## Calculated volume per atom, density and formation energy of crystals that contain nickel

Below are volume per atom, density and formation energy for 12 crystals that contain nickel, as obtained from calculations with r2SCAN in the unnamed plane-wave code. Mean atomic mass is given for reference and is fixed by the formula of each crystal.

\begin{tabular}{lrrrrr}
\hline
crystal & structure & volume per atom (Å³) & mean atomic mass (u) & density (g/cm³) & formation energy (eV/atom) \\
\hline
TaVNi4 & Pmmn & 12.1 & 78 & 10.667 & -0.249 \\
Ni2CuPdSn4 & P2/m & 18.2 & 95 & 8.706 & -0.222 \\
In2Ni & CdI2 type & 19.2 & 96 & 8.309 & 0.075 \\
CoNiSi4 & Imma & 12.6 & 38 & 5.033 & -0.429 \\
MnNi6O8 & Fm-3m & 9.7 & 36 & 6.128 & -1.288 \\
Ni3PdSi3Ge & Pm & 13.0 & 55 & 7.017 & -0.410 \\
NiPdB & P4/mbm & 10.2 & 59 & 9.520 & -0.125 \\
Ni4SiGe3 & P2\_1/m & 12.9 & 60 & 7.712 & -0.310 \\
NiAuSn2 & P-3m1 & 19.5 & 123 & 10.478 & -0.199 \\
Al2CoNi & Heusler & 11.7 & 43 & 6.089 & -0.622 \\
AlGaNi2 & Heusler & 11.8 & 54 & 7.531 & -0.524 \\
NiCu2 & Immm & 11.0 & 62 & 9.323 & 0.043 \\
\hline
\end{tabular}

In2Ni has the highest formation energy, at 0.075 eV/atom. MnNi6O8 has the lowest, at -1.288 eV/atom. Formation energy and mean atomic mass tend to move together here. Crystals with a higher formation energy mostly show a higher mean atomic mass. The tendency does not hold for NiPdB compared with TaVNi4. With formation energy values of -0.125 eV/atom and -0.249 eV/atom, their mean atomic masses are 59 u and 78 u, so the mean atomic mass of NiPdB is lower.